Calculated values of volume per atom, density and formation energy are given for 10 crystals of two elements. The calculations used AM05 in VASP 6.6.1.

| crystal | structure | volume per atom (Å³) | density (g/cm³) | formation energy (eV/atom) |
|---|---|---|---|---|
| NiCu | P2/m | 10.768 | 9.426 | 0.019 |
| GaNi3 | Cu3Au type | 10.945 | 9.323 | −0.335 |
| NiCu7 | Fm-3m | 11.178 | 9.350 | −0.003 |
| LiCu | CsCl type | 12.383 | 4.726 | 0.112 |
| Al2Cu | I4/mcm | 14.426 | 4.509 | −0.165 |
| RhGe | Pnma | 14.760 | 9.874 | −0.591 |
| TaMo3 | Cmmm | 15.783 | 12.331 | −0.072 |
| Li3Sb | P4/mmm | 18.038 | 3.281 | −0.435 |
| In3Os | P4_2/mnm | 22.286 | 9.960 | 0.032 |
| Ge2Sn | P-6m2 | 26.991 | 5.413 | 0.059 |

No clear link between the volume per atom and the formation energy appears in these data. NiCu and GaNi3 have nearly the same volume per atom (10.768 Å³ and 10.945 Å³) but clearly different formation energy: 0.019 eV/atom against −0.335 eV/atom.